### The minimum direct gap, electron affinity and ionisation energy of films that contain aluminium

This table gives the minimum direct gap, electron affinity and ionisation energy for 11 films that contain aluminium. The values come from calculations with HSE06, done in VASP 6.6.1. All structures had first been relaxed with PBE.

| crystal | crystal structure | film | minimum direct gap (eV) | electron affinity (eV) | ionisation energy (eV) |
|---|---|---|---|---|---|
| Al4GaP5(11-20) | R3m | 5.8 Å | 1.18 | 4.922 | 6.063 |
| Al5AsP4(100) | I-4 | 8.8 Å | 1.51 | 4.462 | 5.649 |
| AlIn4As5(010) | Cm | 8.6 Å | 1.61 | 3.817 | 5.426 |
| Al2SbAs(11-20) | R3m | 12.7 Å | 1.88 | 4.028 | 5.383 |
| AlSb(110) | zinc blende | 19.8 Å | 1.95 | 3.933 | 5.257 |
| Al3As2P(11-20) | P3m1 | 8.0 Å | 2.12 | 4.043 | 5.957 |
| InAlN2(11-20) | P3m1 | 6.7 Å | 2.13 | 3.960 | 6.089 |
| Al2InSb2As(11-20) | P3m1 | 4.4 Å | 2.15 | 3.477 | 5.610 |
| Al5As3P2(11-20) | R3m | 8.0 Å | 2.19 | 4.040 | 5.966 |
| ScAlN2(11-20) | P3m1 | 8.3 Å | 3.15 | 1.827 | 4.912 |
| AlN(11-20) | wurtzite | 6.3 Å | 3.96 | 2.704 | 6.667 |

As a tendency, the minimum direct gap is smaller in crystals whose electron affinity is larger. This does not hold for every pair. Al5As3P2(11-20) and AlIn4As5(010) go against this tendency. The electron affinity of Al5As3P2(11-20) is larger, 4.040 eV against 3.817 eV. Yet its minimum direct gap is larger, 2.19 eV against 1.61 eV. The 3 crystals that contain nitrogen have a mean minimum direct gap of 3.08 eV. For the others, the mean is 1.82 eV.